Calculated maximum zone-centre phonon frequency without LO shift, minimum optical phonon frequency and density are given here for 8 crystals that contain germanium. The method is optB88-vdW, and the program is CP2K 2026.2.

```
crystal,"max. phonon at Γ, no LO shift (cm⁻¹)",min. optical phonon at Γ (cm⁻¹),density (g/cm³)
GeBi2Te4 (I-4m2),99,-109,6.7
GeSb2Se4 (I-4m2),131,-134,5.4
Sc2GeTe4 (I-4m2),212,-56,5.4
GeS2 (Pa-3),247,-44,4.0
GeS (Pnma),311,42,3.9
Si2GeC (Pmm2),588,167,3.7
Si5Ge (P3m1),492,87,2.8
Si11Ge (Pmm2),502,95,2.6
```

- The density ranges from 2.6 g/cm³ for Si11Ge to 6.7 g/cm³ for GeBi2Te4.
- The maximum zone-centre phonon frequency without LO shift and the density tend to move in opposite directions in this table.
- One exception is Si2GeC. Its maximum zone-centre phonon frequency without LO shift of 588 cm⁻¹ exceeds the 492 cm⁻¹ of Si5Ge. Its density, 3.7 g/cm³, is nevertheless higher than the 2.8 g/cm³ of Si5Ge.
- The 3 crystals that contain silicon have a mean density of 3.0 g/cm³. For the others the mean is 5.1 g/cm³.

In this table, a phonon frequency below zero is an imaginary frequency. The structure in this form is then not stable.